Comparison of crystals that contain aluminium by Young's modulus, elastic constant C44 and volume per atom

For 12 crystals that contain aluminium, the Young's modulus, elastic constant C44 and volume per atom given below were calculated with PBE in VASP. The column of mean atomic mass is fixed by the composition and does not depend on the calculations.

| crystal | Young's modulus (GPa) | mean atomic mass (u) | C44 (GPa) | volume per atom (Å³) |
|---|---|---|---|---|
| AlGaIn2Sb4 (P-4m2) | 58 | 101.7 | 29 | 33.23 |
| AlGaIn2As4 (P-42m) | 76 | 78.3 | 39 | 26.46 |
| Sc3AlGe (Pm-3m) | 94 | 46.9 | 22 | 25.31 |
| AlBAs2 (P3m1) | 141 | 46.9 | 46 | 18.65 |
| Sc3AlN (Pm-3m) | 204 | 35.2 | 85 | 17.27 |
| TiAl2Ag (P4/mmm) | 150 | 52.4 | 74 | 16.26 |
| Al5W (P6_322) | 239 | 53.1 | 107 | 15.46 |
| Al2Pt (I4/mmm) | 123 | 83.0 | 92 | 15.33 |
| TaMnAlRh (F-43m) | 293 | 91.4 | 115 | 14.14 |
| MnAlCoCu (P4mm) | 170 | 51.1 | 105 | 12.57 |
| AlN (wurtzite) | 301 | 20.5 | 112 | 10.63 |
| Nb3AlN4 (Pm-3m) | 202 | 45.2 | 28 | 10.50 |

The elastic constant C44 ranges from 22 GPa for Sc3AlGe to 115 GPa for TaMnAlRh. Ordered by Young's modulus, the crystals fall roughly into the same order of elastic constant C44. The trend does not hold for Nb3AlN4 relative to Al2Pt. The Young's modulus is higher for Nb3AlN4 (202 GPa) than for Al2Pt (123 GPa), while the elastic constant C44 is lower for Nb3AlN4 (28 GPa) than for Al2Pt (92 GPa). A further exception is Sc3AlGe, which has a higher Young's modulus than AlGaIn2Sb4 (94 GPa against 58 GPa) but a lower elastic constant C44 (22 GPa against 29 GPa).

Calculated with PBE, volumes are usually slightly above measured values and densities slightly below.